Calculations with PET-MAD-S 1.6+D3(BJ) in UPET 0.3.1 give the densities for the 8 crystals of space group Cm in the table below. Unlike the other columns, the mean atomic mass needs no calculation of this kind, since the formula alone fixes it.

| crystal | density (g/cm³) | mean atomic mass (u) |
|---|---|---|
| Sb4Te3S3 | 5.55 | 96.6 |
| Al2B3As4P | 4.24 | 41.7 |
| Ca2Mg4Bi3As | 5.26 | 87.9 |
| Ca2Mg4Bi3Sb | 5.27 | 92.6 |
| Cd4SeS3 | 5.03 | 78.1 |
| GaInS3 | 4.42 | 56.1 |
| Ca2Mg4Bi3P | 5.08 | 83.5 |
| CdHg2S3 | 6.62 | 101.6 |

If we rank the crystals by mean atomic mass and then by density, the two rankings agree completely.